We calculated the volume per atom, Young's modulus, minimum optical phonon frequency and bulk modulus of 10 crystals of space group Cm that contain germanium with PET-OMat-S, using UPET 0.3.1, and the results are collected in the following table.

```
crystal,volume per atom (Å³),Young's modulus (GPa),min. optical phonon at Γ (cm⁻¹),bulk modulus (GPa)
GeSnPb3,37.9,31.52,16.40,30.39
Si7GeSn4,25.4,85.80,34.86,57.51
Si5GePb2,25.3,74.04,39.60,57.65
Si4Ge5Pb,23.8,96.63,38.86,60.93
Si7Ge4Sn3,24.3,101.99,45.35,62.17
Si3GeSn,23.8,107.52,64.16,66.10
GePb6C5,21.2,105.45,41.48,68.82
Si9Ge,20.7,143.07,106.36,84.35
Ti2MoSi5Ge,14.4,222.79,137.73,141.31
Nb2MoSi5Ge,14.7,298.87,140.21,167.69
```

There is a tendency for the bulk modulus to increase along with the Young's modulus: crystals with a higher Young's modulus mostly have a higher bulk modulus. Not all crystals follow this pattern. The Young's modulus is higher for Si7GeSn4 (85.80 GPa) than for Si5GePb2 (74.04 GPa), whereas the bulk modulus of Si7GeSn4 (57.51 GPa) is lower than that of Si5GePb2 (57.65 GPa).

Of all entries, Nb2MoSi5Ge shows the highest Young's modulus, 298.87 GPa, and GeSnPb3 the lowest, 31.52 GPa. Those 4 crystals that contain lead show a mean Young's modulus of 76.91 GPa, whereas the others show 160.01 GPa.